For 11 crystals that contain rubidium, density and Debye temperature were computed at the PBE level using Quantum ESPRESSO and are summarized in the table.

| crystal | structure | density (g/cm³) | elastic Debye temperature (K) |
|---|---|---|---|
| CsRbHfCl6 | F-43m | 3.42 | 120.6 |
| Rb2WCl6 | Fm-3m | 3.55 | 131.7 |
| CsRbClF | P4mm | 3.18 | 135.8 |
| Rb8Se3S | Pm-3m | 3.04 | 142.0 |
| RbPb2PBr2 | P-6m2 | 5.71 | 155.3 |
| Rb2S | antifluorite | 2.84 | 159.2 |
| RbSrCl3 | Cmcm | 2.78 | 168.9 |
| RbKH2 | P4/mmm | 2.06 | 238.3 |
| RbLiH2 | P4/mmm | 1.97 | 298.8 |
| RbKZn2F6 | Fm-3m | 4.28 | 382.5 |
| RbMgF3 | cubic perovskite | 3.93 | 441.6 |

The highest Debye temperature is found for RbMgF3, the lowest Debye temperature for CsRbHfCl6. No clear relation between density and Debye temperature is apparent in this set. For the subset of 3 crystals that contain fluorine, the mean Debye temperature is 320.0 K. For the remaining crystals it is 176.8 K.